Calculated formation energy and band gap for crystals of space group Cmm2 that contain oxygen

The table below lists the formation energy and band gap of 10 crystals of space group Cmm2 that contain oxygen, calculated with PBEsol in GPAW. The column with the mean atomic mass is derived from the formula, not from the calculated results.

```
crystal,formation energy (eV/atom),band gap (eV),mean atomic mass (u)
TiGe2SnO8,-2.055,1.609,36.7
Nb2VWO8,-2.438,0.000,45.7
Hf2TiSiO8,-3.121,2.141,46.7
Hf2NbAlO8,-3.150,2.502,50.4
Zr2SnPbO8,-2.369,1.444,53.0
ZrSn2PbO8,-1.957,1.140,55.3
VIr2RuO8,-1.304,0.000,55.4
NbIr2RuO8,-1.397,0.000,58.9
TaIr2RuO8,-1.425,0.000,66.2
HfTi2Pb3O9,-2.427,2.053,69.3
```

A higher formation energy mostly goes together with a smaller band gap in this table. A counterexample is given by TiGe2SnO8 and Nb2VWO8. Although TiGe2SnO8 has the higher formation energy (-2.055 eV/atom against -2.438 eV/atom), a larger band gap is obtained for it (1.609 eV against 0.000 eV). It cannot be concluded from such calculations that every one of these crystals can be synthesised. Some are known only as hypothetical structures.